### Computed band gaps of crystals that contain hydrogen

This table collects calculated values of band gaps for 14 crystals that contain hydrogen. The calculations used HSE06 as implemented in VASP. Before these calculations, the structures were relaxed with PBEsol. The mean atomic mass is not a result of the calculations. It follows directly from the formula.

```
crystal             structure  mean atomic mass (u)  band gap (eV)
AlH3                     R-3c                  7.50          3.648
CaH2                     Pnma                 14.03          4.071
Na2AlH4ClO4            P4/nmm                 14.70          6.443
CaGeH6                    R-3                 14.84          1.163
NaMnH3       cubic perovskite                 16.19          2.544
YScH6O6                   P-6                 16.85          5.962
ZnGeH6                    R-3                 18.01          0.000
LiAgH2O2                 Pma2                 24.80          3.066
KAl2TlH8                 Cmmm                 25.46          2.136
K2PtH4                 I4/mmm                 39.62          3.795
LaH2F                  P6/mmm                 39.98          3.165
RbH                 rock salt                 43.24          3.918
BiH3                ReO3 type                 53.00          0.000
Rb4HCl3                  Imma                 56.15          4.552
```

The mean atomic mass hardly separates Na2AlH4ClO4 (14.70 u) from CaGeH6 (14.84 u). The band gap does, with 6.443 eV against 1.163 eV. The band gap does not follow the mean atomic mass in any evident way. For the 3 crystals that contain oxygen, the mean band gap is 5.157 eV. It is 2.636 eV for all other crystals.